Crystals of space group P6_3/mmc and their volume per atom and density

This table covers volume per atom and density for 13 crystals of space group P6_3/mmc. The numbers come from calculations. They were run in VASP with PBE. The mean atomic mass comes straight from the chemical formula. It is not part of the calculations.

```
crystal  mean atomic mass (u)  volume per atom (Å³)  density (g/cm³)
Mg3CdS2                 41.57                  20.4              3.4
NbSi                    60.50                  21.0              4.8
NiCu2                   61.93                  11.5              8.9
RbBr                    82.69                  53.2              2.6
CaGaI3                  98.10                  37.9              4.3
SbSe                   100.37                  33.0              5.0
Ti3W2                  102.26                  16.7             10.2
MoSn3                  113.02                  22.3              8.4
HgMo3                  122.11                  16.9             12.0
BaSn3                  123.37                  32.6              6.3
Ta3F                   140.46                  17.1             13.6
Pt2Ru                  163.74                  15.0             18.1
RbIr3                  165.53                  29.5              9.3
```

The density and the mean atomic mass tend to rise together. A higher density usually comes with a higher mean atomic mass. Some crystals may not follow. An exception is NiCu2 compared with SbSe. Its density is higher: 8.9 g/cm³ versus 5.0 g/cm³. Its mean atomic mass is lower: 61.93 u versus 100.37 u. More room per atom explains why SbSe is less dense than NiCu2. The volume per atom of SbSe is 33.0 Å³. That of NiCu2 is 11.5 Å³. This holds even though SbSe has the heavier atoms. Density is mean atomic mass over volume per atom. The same kind of exception appears with Ti3W2 and BaSn3. Ti3W2 has the higher density of the two. It has 10.2 g/cm³, and BaSn3 has 6.3 g/cm³. The mean atomic mass of Ti3W2 is nonetheless lower. Ti3W2 has 102.26 u, and BaSn3 has 123.37 u. BaSn3 is the less dense crystal, although its atoms are heavier. The volume per atom settles it. It is 32.6 Å³ for BaSn3 and 16.7 Å³ for Ti3W2. Density equals mean atomic mass over volume per atom. The larger volume outweighs the larger mass. Pt2Ru has the highest density in the table, at 18.1 g/cm³. RbBr has the lowest, at 2.6 g/cm³.